# Calculated maximum zone-centre phonon frequency without LO shift, elastic constant C44 and elastic constant C11 for crystals that contain aluminium

The table lists maximum zone-centre phonon frequency without LO shift, elastic constant C44 and elastic constant C11 for 13 crystals that contain aluminium, all calculated with PET-OMAD-S in UPET.

\begin{tabular}{lrrr}
\hline
crystal & max. phonon at Γ, no LO shift (cm⁻¹) & C44 (GPa) & C11 (GPa) \\
\hline
Al2In (I4/mmm) & 257 & 6.8 & 87.3 \\
Al2CuAg (P-3m1) & 274 & 38.8 & 86.2 \\
TiAl (P4/mmm) & 304 & 109.6 & 171.3 \\
ZnAl4Cu (I422) & 304 & 31.9 & 143.8 \\
AlIn4As5 (I-4m2) & 337 & 34.7 & 96.0 \\
Al5BiSb4 (I-4m2) & 337 & 36.4 & 92.4 \\
Ti2Al5Mo (P4/mmm) & 342 & 91.1 & 170.8 \\
Al2CdTe4 (P-42m) & 346 & 18.0 & 48.6 \\
Al2GaIn2As5 (R3m) & 362 & 25.7 & 105.6 \\
Al2PN (R-3m) & 494 & 96.7 & 206.4 \\
Sc2AlIn2N5 (R3m) & 655 & 108.0 & 369.7 \\
Al5GaAs2N4 (P3m1) & 694 & 50.4 & 172.6 \\
AlAgO2 (P6\_3/mmc) & 761 & 20.0 & 295.7 \\
\hline
\end{tabular}

On the whole, a higher maximum zone-centre phonon frequency without LO shift went with a higher elastic constant C11 in this table. Against this tendency, Al2CdTe4 had a higher maximum zone-centre phonon frequency without LO shift than TiAl (346 cm⁻¹ and 304 cm⁻¹) but a lower elastic constant C11 (48.6 GPa and 171.3 GPa). Averaged over the 3 crystals that contain nitrogen, the maximum zone-centre phonon frequency without LO shift was 614 cm⁻¹. For the rest it was 362 cm⁻¹.